## Status of the bulk modulus and Young's modulus calculations for crystals that contain carbon

So far I have finished 21 crystals that contain carbon. The table shows their bulk modulus and Young's modulus, all calculated with PET-OMAD-S in UPET.

| crystal | structure | bulk modulus (GPa) | Young's modulus (GPa) |
|---|---|---|---|
| SrHfC3N6 | R3 | 36.0 | 49 |
| MoGeC2 | P3m1 | 199.9 | 121 |
| Si10GeC | Cm | 94.7 | 140 |
| HfNb3Si2C6 | P3m1 | 188.9 | 163 |
| HfNbC2 | P-6m2 | 233.1 | 186 |
| Nb4W2C3 | C2/m | 227.1 | 188 |
| TaAlSiC | R3m | 165.8 | 215 |
| ZrCO4 | I4_1/amd | 214.7 | 297 |
| VWC2 | P-6m2 | 276.0 | 303 |
| Hf4CN2 | I-4m2 | 212.1 | 315 |
| Nb8C3N3 | C222 | 252.6 | 340 |
| TaNbWC3 | P3m1 | 310.6 | 353 |
| Zr3Nb3CN5 | Cm | 254.7 | 358 |
| ZrTaCN | P4/mmm | 269.8 | 359 |
| ZrNbCN | P3m1 | 251.0 | 364 |
| ZrNb3C4 | Pm-3m | 260.6 | 378 |
| TiMoC2 | P4/mmm | 278.2 | 386 |
| TiNbC2 | I4_1/amd | 254.9 | 387 |
| TiNbC2 | P4/mmm | 256.2 | 396 |
| HfTiMo2C4 | C2/m | 273.1 | 432 |
| Ta3Mo3CN5 | P2 | 331.2 | 472 |

Among these results, SrHfC3N6 has the lowest Young's modulus (49 GPa) and Ta3Mo3CN5 the highest Young's modulus (472 GPa). I see a general tendency for a higher Young's modulus to go with a higher bulk modulus. The trend fails for ZrNbCN and VWC2. ZrNbCN leads in Young's modulus, 364 GPa to 303 GPa, and yet its bulk modulus of 251.0 GPa is lower than the 276.0 GPa of VWC2. TiNbC2 (I4_1/amd) and TaNbWC3 break the tendency as well. In my results TiNbC2 (I4_1/amd) has the higher Young's modulus, 387 GPa against 353 GPa for TaNbWC3, while its bulk modulus of 254.9 GPa is lower than the 310.6 GPa I obtained for TaNbWC3. Averaged over the 3 crystals that contain silicon, the Young's modulus is 173 GPa. For the rest it is 316 GPa.